### Substitution energy and distance to the site's neighbours of tungsten-doped crystals

Below are calculated values of the substitution energy and distance to the site's neighbours for 15 tungsten-doped crystals, obtained with PBE in the unnamed plane-wave code.

| crystal | crystal structure | defect | substitution energy (eV) | mean distance to neighbours (Å) |
|---|---|---|---|---|
| V5Si3 | P6_3/mcm | W-doped, cell of 32 atoms | 0.9 | 2.53 |
| Ti3Al2Mo3C4 | P3m1 | W-doped, cell of 48 atoms | 0.2 | 2.11 |
| ScCu | CsCl type | W-doped, cell of 32 atoms | 2.3 | 2.68 |
| ZrHfN2 | P-1 | W-doped, cell of 32 atoms | 3.7 | 2.28 |
| NbMoN2 | Pmm2 | W-doped, cell of 32 atoms | 2.0 | 2.18 |
| VPt3 | Cu3Au type | W-doped, cell of 32 atoms | 1.2 | 2.77 |
| Zr2HfTiSi4 | Pm | W-doped, cell of 32 atoms | 2.0 | 2.66 |
| Ca2NbBiO6 | Amm2 | W-doped, cell of 40 atoms | 3.0 | 1.83 |
| TiMoN2 | P6_3/mmc | W-doped, cell of 32 atoms | 0.2 | 2.17 |
| HfV2 | cubic Laves | W-doped, cell of 24 atoms | -0.5 | 2.62 |
| Zr2Hf2N3 | R3m | W-doped, cell of 28 atoms | 3.6 | 2.24 |
| HfTiSi4 | F222 | W-doped, cell of 36 atoms | 0.4 | 2.70 |
| HfMoSi2C4 | P3m1 | W-doped, cell of 32 atoms | 0.0 | 2.03 |
| GaN | wurtzite | W-doped, +0.75% biaxial strain in the (0001) plane, cell of 36 atoms | 4.1 | 2.00 |
| TiAl2CoPt2 | Amm2 | W-doped, cell of 36 atoms | 2.2 | 2.76 |

The highest substitution energy in the table belongs to W-doped GaN, at 4.1 eV, while W-doped HfV2 has the lowest, at -0.5 eV. The substitution energy does not follow the distance to the site's neighbours in any evident way here. A similar distance to the site's neighbours, 2.03 Å for W-doped HfMoSi2C4 and 2.00 Å for W-doped GaN, does not mean a similar substitution energy here: the values are 0.0 eV and 4.1 eV. Taken as a group, the 3 crystals that contain zirconium average 3.1 eV in substitution energy, against 1.3 eV for all other entries. Defect energies are given for neutral defects, with the pure elements as the source and sink of atoms.